**Computed effective hole mass and volume per atom for selected crystals that contain sulfur**

The values in the table were not taken from experiment but calculated with PBEsol in VASP: they gave the effective hole mass and volume per atom of 12 crystals that contain sulfur.

| crystal | structure | hole mass (mₑ) | volume per atom (Å³) |
|---|---|---|---|
| NaLiTaNbS6 | R3 | 1.02 | 19.86 |
| Li2YBiS4 | C2/m | 0.91 | 20.22 |
| Au2BiS3 | P2_1/c | 0.75 | 23.17 |
| Mg3CdSeS3 | Amm2 | 0.47 | 23.91 |
| BaZrS3 | P3m1 | 0.89 | 24.76 |
| Mg3Cd2Se2S3 | R3m | 0.50 | 24.86 |
| MgZn3Te2SeS | Pm | 0.31 | 25.20 |
| CdPb3Se3S | R3m | 0.20 | 26.12 |
| Zn2Cd2Te2SeS | P3m1 | 0.20 | 27.20 |
| CaS | P6_3/mmc | 0.49 | 27.37 |
| BaSr3S4 | Pm-3m | 0.53 | 28.10 |
| Pb5Te2S3 | R-3m | 0.12 | 28.54 |

When the crystals were compared by effective hole mass and by volume per atom, a larger effective hole mass was mostly matched by a smaller volume per atom. Comparing BaSr3S4 with MgZn3Te2SeS gave a counterexample. The effective hole mass of BaSr3S4, 0.53 mₑ, was larger than that of MgZn3Te2SeS, 0.31 mₑ, whereas its volume per atom, 28.10 Å³, was larger than the 25.20 Å³ found for MgZn3Te2SeS. The comparison of Mg3Cd2Se2S3 and Mg3CdSeS3 gave a further exception. For Mg3Cd2Se2S3 the effective hole mass came out larger, at 0.50 mₑ against 0.47 mₑ, and the volume per atom came out larger, at 24.86 Å³ against 23.91 Å³. It should be kept in mind that calculations like these do not show whether all of these crystals can be made. Some exist only on paper.